**Calculated electron affinity and mean nearest-neighbour distance for films with (11-20) faces**

Using VASP with PBEsol, we computed the electron affinity and mean nearest-neighbour distance of 15 films with (11-20) faces. The table summarizes the results.

```
crystal             crystal structure   film  electron affinity (eV)  mean nearest-neighbour distance (Å)
InCuO2(11-20)                P6_3/mmc  8.3 Å                    4.29                                 1.89
YScAl2N4(11-20)                  R-3m  7.8 Å                    2.66                                 2.03
Zn5SeS4(11-20)                    R3m  7.7 Å                    3.57                                 2.28
Zn4TeS3(11-20)                   P3m1  7.8 Å                    3.52                                 2.31
Al2GaInP4(11-20)                 P3m1  7.8 Å                    3.85                                 2.35
LiAgCl2(11-20)                    R3m  4.0 Å                    3.00                                 2.36
GaAlAs2(11-20)                    R3m  6.0 Å                    5.00                                 2.44
Al2In3As3P2(11-20)                R3m  6.2 Å                    4.79                                 2.46
Ga3Sb2P(11-20)                   P3m1  6.3 Å                    4.76                                 2.50
Ge4SnTe2S3(11-20)                 R3m  8.1 Å                    4.07                                 2.53
Mg3ZnSe4(11-20)                  R-3m  9.6 Å                    4.17                                 2.53
AlIn2SbAs2(11-20)                P3m1  6.5 Å                    4.66                                 2.58
HgZnTe2(11-20)                   P3m1  4.4 Å                    3.37                                 2.60
NaSbTeSe(11-20)                   R3m  8.4 Å                    3.52                                 2.73
SrHfSb2(11-20)                   R-3m  8.4 Å                    3.75                                 2.91
```

In this table, mean nearest-neighbour distance and electron affinity show no clear relation. Taken as a group, the 3 crystals that contain arsenic have a mean electron affinity of 4.82 eV, while the others have one of 3.71 eV.